**Results for crystals of two elements, band gap and mean nearest-neighbour distance**

With optPBE-vdW in VASP 6.6.1, the band gap and mean nearest-neighbour distance were calculated for 14 crystals of two elements. The results are listed in the table.

```
crystal             band gap (eV)  mean nearest-neighbour distance (Å)
CO (P2_13)                   5.88                                 1.14
Al3Ru2 (P-3m1)               0.00                                 2.51
SiS2 (Ibam)                  2.71                                 2.15
CO2 (P4_2/mnm)               6.40                                 1.18
Te2C (P4_2/mnm)              0.89                                 1.93
GeI3 (R-3)                   1.56                                 2.55
SiGe3 (P-4m2)                0.15                                 2.45
Zn3Pt (P-6m2)                0.00                                 2.69
AlN (P4_2/mnm)               3.86                                 1.88
MnAl2 (P4/mmm)               0.00                                 2.51
SiTe2 (Ibam)                 0.19                                 2.56
TaSi2 (Fddd)                 0.00                                 2.55
ZrTi (P-3m1)                 0.00                                 2.94
Ni3Pt (Cu3Au type)           0.00                                 2.59
```

Of these crystals, 3 contain carbon. Their mean band gap is 4.39 eV. For the others, it is 0.77 eV. In most cases, a larger mean nearest-neighbour distance goes with a smaller band gap. Exceptions may occur. SiTe2 is an exception. Its mean nearest-neighbour distance is larger than that of Al3Ru2 (2.56 Å against 2.51 Å). Yet its band gap, 0.19 eV, is larger than that of Al3Ru2, 0.00 eV. The same kind of deviation is also seen when GeI3 is compared with SiGe3. A larger mean nearest-neighbour distance is computed for GeI3 (2.55 Å against 2.45 Å). Even so, a larger band gap is computed for GeI3 (1.56 eV) than for SiGe3 (0.15 eV).